**Electron affinity and band gap for a set of films that contain arsenic**

For this exercise we took 9 films that contain arsenic and calculated their electron affinity and band gap with PBEsol, using VASP 6.6.1. The results are in the table.

```
crystal	crystal structure	film	electron affinity (eV)	band gap (eV)
Ga2AsN(11-20)	P3m1	3.6 Å	3.282	2.1
Ga3SbAs2(11-20)	P3m1	4.1 Å	3.831	1.3
AlGa4AsP4(11-20)	R3m	3.9 Å	3.808	1.8
YAsO4(001)	I4_1/a	8.4 Å	3.713	3.7
InAs(110)	zinc blende	8.8 Å	4.084	0.8
Cu2AsBr(11-20)	P3m1	7.1 Å	4.235	0.3
AlGa4As4P(010)	Cm	7.9 Å	4.155	1.0
GaAlAs2(100)	Pmn2_1	4.0 Å	3.776	1.7
Al5As2P3(100)	Imm2	3.9 Å	3.808	2.1
```

The largest electron affinity in the table belonged to Cu2AsBr(11-20), with 4.235 eV, and the smallest to Ga2AsN(11-20), with 3.282 eV. When we sorted the crystals by electron affinity, the band gap mostly went the other way: where the electron affinity was larger, the band gap was usually smaller. The trend breaks for Al5As2P3(100) and GaAlAs2(100). Although the electron affinity of Al5As2P3(100) is larger (3.808 eV, compared with 3.776 eV for GaAlAs2(100)), the band gap of Al5As2P3(100) is larger (2.1 eV, compared with 1.7 eV).